Here are effective hole mass, formation energy and band gap for 9 crystals of space group Cm. None of these are measured. They were calculated with PBE+D3(BJ) in VASP.

```
crystal	hole mass (mₑ)	formation energy (eV/atom)	band gap (eV)
ZnBe2CdSe4	0.368	-0.6369	1.891
W3MoS2O6	0.641	-1.6259	0.832
Mo4SeS7	0.732	-0.9647	0.749
WMo4S10	0.687	-0.9965	0.800
Mo2TeSe2S	1.068	-0.6277	0.580
NbSeSBr2	1.667	-0.9498	1.043
W2MoTeS5	0.819	-0.8041	0.844
GaIn3Se4	0.114	-0.4830	0.310
Al2GaInTeSe3	0.289	-0.5157	1.002
```

Is band gap related to formation energy in this table? Not in any clear way. The largest band gap in the table belongs to ZnBe2CdSe4. The smallest belongs to GaIn3Se4.